# Table: distance to the site's neighbours, change in volume per atom and substitution energy, point defects in crystals that contain molybdenum

Calculated distance to the site's neighbours, change in volume per atom and substitution energy for 14 point defects in crystals that contain molybdenum (PET-OMat-S+D3(BJ), UPET).

```
crystal,crystal structure,defect,mean distance to neighbours (Å),change in volume (%),substitution energy (eV)
W2Mo2Se5S3,P3m1,"Bi-doped, cell of 36 atoms",2.8150,2.7,4.7
Mo4TeSeS6,Pm,"Bi-doped, cell of 24 atoms",2.8476,2.3,1.9
Mo2TeSe3,P3m1,"Bi-doped, −1.5% biaxial strain in the (0001) plane, cell of 24 atoms",2.8348,1.7,1.7
MoSe2,P6_3/mmc,"Bi-doped, +3% biaxial strain in the (0001) plane, cell of 24 atoms",2.8064,1.4,4.2
WMoTe2S2,P-6m2,"Ta-doped, cell of 24 atoms",2.4680,0.4,-1.2
Mo4TeSe4S3,Cm,"Br-doped, cell of 24 atoms",2.5745,0.4,0.5
W2Mo2TeS7,P3m1,"As-doped, cell of 36 atoms",2.5687,0.1,1.8
W3MoSe3S5,Cm,"As-doped, cell of 24 atoms",2.5663,-0.6,1.1
MoSnS4,P-6m2,"In-doped, cell of 24 atoms",2.5695,-0.6,0.2
MoS2,P6_3/mmc,"P-doped, cell of 24 atoms",2.4399,-0.6,1.5
W3MoSe8,Pmm2,"S-doped, cell of 24 atoms",2.4108,-0.7,-0.6
Mo4Se3S5,P3m1,"Fe-doped, cell of 36 atoms",2.2995,-0.9,2.4
WMo3Se3S5,Cm,"Cr-doped, cell of 24 atoms",2.3776,-1.0,0.7
WMoSeS3,P3m1,"Fe-doped, cell of 24 atoms",2.3121,-1.2,2.5
```

Bi-doped W2Mo2Se5S3 has the largest change in volume per atom, at 2.7 %. Fe-doped WMoSeS3 has the smallest, at −1.2 %. In crystals whose distance to the site's neighbours is larger, the change in volume per atom is mostly larger. The trend fails for In-doped MoSnS4 and Ta-doped WMoTe2S2. Although the distance to the site's neighbours of In-doped MoSnS4 is larger (2.5695 Å, against 2.4680 Å), its change in volume per atom is smaller, at −0.6 % against 0.4 %. Defects are neutral. Energies refer to atoms exchanged with the pure elements.